Electron–phonon coupling constant and Young's modulus of crystals of space group Pm-3m

The following table gives calculated values of electron–phonon coupling constant and Young's modulus for 16 crystals of space group Pm-3m. All values were obtained with PBEsol in the unnamed code.

```
crystal,electron–phonon coupling λ,Young's modulus (GPa)
Ti4CN3,0.5,528.58
Ti3NbN4,1.0,503.65
Zr3TaC4,0.4,466.52
MgHf3N4,0.4,459.21
ZrTi3N4,0.8,457.45
Ti4BN3,0.6,456.85
Zr3HfCN3,0.5,424.86
Sc3InO,0.3,173.39
Lu3MgO,0.3,138.09
La3AlN,0.4,111.75
Mg3InC,0.3,104.10
La3SnO,0.6,101.43
Ca3GeN,0.4,99.52
La3YO,0.6,82.96
La3YN,0.7,80.35
Ba3MgO,0.7,33.79
```

The Young's modulus is highest for Ti4CN3, at 528.58 GPa, and lowest for Ba3MgO, at 33.79 GPa. No clear relation between the Young's modulus and the electron–phonon coupling constant is evident in this table. Of the crystals in the table, 4 contain titanium. Their mean Young's modulus is 486.63 GPa, while that of the remaining crystals is 189.66 GPa. With a Young's modulus of 466.52 GPa, Zr3TaC4 closely matches ZrTi3N4 (457.45 GPa), but the electron–phonon coupling constant of Zr3TaC4, 0.4, is clearly distinct from the 0.8 of ZrTi3N4.